Crystals of space group C2/m that contain oxygen and their volume per atom, maximum atomic spin moment, formation energy and density

For 15 crystals of space group C2/m that contain oxygen we ran PBEsol calculations in VASP 6.6.1. The table shows the resulting volume per atom, maximum atomic spin moment, formation energy and density.

| crystal | volume per atom (Å³) | max. spin moment of an atom (μB) | formation energy (eV/atom) | density (g/cm³) |
|---|---|---|---|---|
| Li3Mn3SbO8 | 10.434 | 4.31 | -1.74 | 4.6 |
| Mg2Mn3O8 | 10.000 | 2.75 | -2.13 | 4.4 |
| Ca2Ti2MnO8 | 11.852 | 2.70 | -2.94 | 3.9 |
| Li2CrCoO4 | 8.194 | 2.59 | -1.86 | 4.8 |
| Co2As2O7 | 11.641 | 2.56 | -1.02 | 4.9 |
| Ca2LuRuO6 | 12.474 | 1.93 | -2.54 | 6.0 |
| Li3VCo2O6 | 8.163 | 1.50 | -1.83 | 4.8 |
| Li2FeCoO4 | 7.944 | 0.99 | -1.62 | 5.0 |
| LiVPO5 | 13.296 | 0.98 | -2.36 | 2.6 |
| Sr2NbRuO6 | 12.360 | 0.75 | -2.56 | 6.3 |
| V3IrO8 | 9.860 | 0.69 | -2.07 | 6.6 |
| CoRuBi2O6 | 11.684 | 0.66 | -0.99 | 9.6 |
| In3WMo2O12 | 12.040 | 0.57 | -1.84 | 7.0 |
| Li3ZnCo2O6 | 8.310 | 0.31 | -1.57 | 5.0 |
| HfTi2NbO8 | 11.205 | 0.22 | -3.13 | 6.1 |

The maximum atomic spin moment ranges from 0.22 μB for HfTi2NbO8 up to 4.31 μB for Li3Mn3SbO8. If you compare pairs of crystals, the one with the higher density mostly has the smaller maximum atomic spin moment. Not every pair follows this. For Li2CrCoO4 the density is 4.8 g/cm³ and the maximum atomic spin moment is 2.59 μB. For LiVPO5 they are 2.6 g/cm³ and 0.98 μB. So the higher density here comes with the larger maximum atomic spin moment. Ca2LuRuO6 and HfTi2NbO8 have nearly the same density (6.0 g/cm³ and 6.1 g/cm³), but their maximum atomic spin moment differs clearly: 1.93 μB against 0.22 μB.